# Density of states near the Fermi level, linear thermal expansion coefficient at 300 K, entropy at 298 K and Grüneisen parameter of crystals that contain magnesium

The density of states near the Fermi level, linear thermal expansion coefficient at 300 K, entropy at 298 K and Grüneisen parameter shown here for 8 crystals that contain magnesium were not measured but calculated, with PBEsol as implemented in Quantum ESPRESSO 7.5.

```
crystal              DOS within 0.2 eV of the Fermi level (states/eV per atom)  linear thermal expansion at 300 K (×10⁻⁶/K)  entropy at 298 K (J/(K·mol of atoms))  Grüneisen parameter at 300 K
MgScAu2 (Heusler)                                                         0.51                                           15                                  41.40                          2.10
LiMg (WC type)                                                            0.49                                           27                                  28.68                          1.10
MgAu (CsCl type)                                                          0.28                                           19                                  40.73                          2.32
MgCu2 (cubic Laves)                                                       0.42                                           15                                  31.10                          1.70
Mg3PbB (Pm-3m)                                                            0.51                                           16                                  33.47                          1.40
Li2MgPb (Heusler)                                                         0.25                                           33                                  32.86                          1.61
MgTl (CsCl type)                                                          0.38                                           29                                  48.73                          1.95
Li2MgIn (Heusler)                                                         0.30                                           31                                  29.85                          1.52
```

The density of states near the Fermi level and the linear thermal expansion coefficient at 300 K tended to move in opposite directions: where the density of states near the Fermi level was higher, the linear thermal expansion coefficient at 300 K was usually smaller. An exception to this tendency was MgTl: its density of states near the Fermi level was higher than that of MgAu (0.38 states/eV per atom against 0.28 states/eV per atom), yet its linear thermal expansion coefficient at 300 K was larger (29 ×10⁻⁶/K against 19 ×10⁻⁶/K).